**Effective hole mass, band gap and effective electron mass of crystals that contain zinc from calculation**

We calculated the effective hole mass, band gap and effective electron mass of 7 crystals that contain zinc with PW91 as implemented in FLEUR, and the table that follows reports the values obtained. All calculations start from crystal structures that had been relaxed beforehand with PBEsol. The mean atomic mass listed for each crystal follows from its formula alone and does not come from the calculations.

| crystal | structure | mean atomic mass (u) | hole mass (mₑ) | band gap (eV) | electron mass (mₑ) |
|---|---|---|---|---|---|
| Mg2Zn3O5 | Imm2 | 32.5 | 1.223 | 1.5 | 0.251 |
| Mg2ZnCdO4 | P4mm | 36.3 | 0.669 | 0.7 | 0.255 |
| NaLiZn3Te4 | P-43m | 81.8 | 0.256 | 1.3 | 0.117 |
| ZnO | wurtzite | 40.7 | 0.464 | 0.8 | 0.151 |
| Na2Zn3Te4 | P-43m | 83.6 | 0.257 | 1.0 | 0.101 |
| MgZn2CdO4 | P3m1 | 41.4 | 0.571 | 0.5 | 0.168 |
| ZnSnO3 | R32 | 46.4 | 1.698 | 1.2 | 0.190 |

The effective electron mass spans a range from 0.101 mₑ for Na2Zn3Te4 up to 0.255 mₑ for Mg2ZnCdO4. A general tendency emerges from the data, in that a smaller effective electron mass is usually found in crystals with a higher mean atomic mass. One pair that departs from this trend is ZnSnO3 and ZnO. Although the mean atomic mass of ZnSnO3 is higher (46.4 u compared with 40.7 u), its effective electron mass of 0.190 mₑ is larger than the 0.151 mₑ found for ZnO. The 3 crystals that contain magnesium have a mean effective electron mass of 0.225 mₑ, while the remaining crystals average 0.140 mₑ.